**Calculated density of states near the Fermi level, density and volume per atom for crystals that contain gold**

The following table holds calculated values of the density of states near the Fermi level, density and volume per atom for 9 crystals that contain gold. The calculations were done with PW91 in GPAW 26.7.0. The mean atomic mass in the table was not calculated but follows from the formula of each crystal.

| crystal | structure | DOS within 0.2 eV of the Fermi level (states/eV per atom) | density (g/cm³) | volume per atom (Å³) | mean atomic mass (u) |
|---|---|---|---|---|---|
| ZnAu | CsCl type | 0.238 | 13.418 | 16.233 | 131.2 |
| GaAuTe2 | R3m | 0.275 | 6.826 | 31.739 | 130.5 |
| MgAu | CsCl type | 0.289 | 10.163 | 18.077 | 110.6 |
| AlAu2Sn | P-6m2 | 0.293 | 10.512 | 21.311 | 134.9 |
| ScAuTe2 | R3m | 0.432 | 6.105 | 33.805 | 124.3 |
| Zn2NiAu | Heusler | 0.436 | 11.297 | 14.200 | 96.6 |
| CuAuSnBi | P3m1 | 0.450 | 10.619 | 22.995 | 147.1 |
| GaAuAsP | P3m1 | 0.555 | 6.758 | 22.889 | 93.1 |
| TiAu | CsCl type | 1.144 | 11.568 | 17.573 | 122.4 |

The volume per atom ranges from 14.200 Å³ for Zn2NiAu to 33.805 Å³ for ScAuTe2. Where the density is higher, the volume per atom is mostly smaller. This does not hold for CuAuSnBi and MgAu. The density of CuAuSnBi is higher (10.619 g/cm³ against 10.163 g/cm³), but its volume per atom is larger, at 22.995 Å³ against 18.077 Å³. The larger volume per atom of CuAuSnBi would by itself give a lower density. It is outweighed, however, by a mean atomic mass of 147.1 u, against 110.6 u for MgAu, and since density is mean atomic mass divided by volume per atom, CuAuSnBi ends up the denser of the two. Although their densities are nearly the same, 6.826 g/cm³ for GaAuTe2 and 6.758 g/cm³ for GaAuAsP, the two differ clearly in volume per atom: 31.739 Å³ for GaAuTe2, 22.889 Å³ for GaAuAsP.